**Computed density of states at the Fermi level and density of states near the Fermi level across crystals of three elements**

For 9 crystals of three elements I computed the density of states at the Fermi level and density of states near the Fermi level with PBE in GPAW 26.7.0, and the results are collected in the table below. These calculations start from structures that had already been relaxed with PBEsol. The mean atomic mass in the table is not a calculated result but follows directly from the formula.

```
crystal,DOS at the Fermi level (states/eV per atom),DOS within 0.2 eV of the Fermi level (states/eV per atom),mean atomic mass (u)
BaNi2As2 (I4/mmm),0.740,0.7,80.91
VSiC2 (P6_3mc),0.537,0.5,25.76
Ti3NiSi4 (Pm),0.481,0.5,39.33
TaNbC2 (P-6m2),0.440,0.4,74.47
GeSnC (P3m1),0.309,0.4,67.78
GePbC (P3m1),0.369,0.3,97.28
TiTaC2 (R-3m),0.297,0.3,63.21
HfTaC2 (R-3m),0.282,0.3,95.87
SiGeC (P3m1),0.193,0.2,37.58
```

Of all the entries, BaNi2As2 shows the highest density of states at the Fermi level (0.740 states/eV per atom) and SiGeC the lowest (0.193 states/eV per atom). Crystals with a higher density of states near the Fermi level tend to have a higher density of states at the Fermi level as well, though the trend is not strict. This does not hold for GeSnC and GePbC: the density of states near the Fermi level of GeSnC is higher (0.4 states/eV per atom compared with 0.3 states/eV per atom), but its density of states at the Fermi level is lower, 0.309 states/eV per atom against 0.369 states/eV per atom.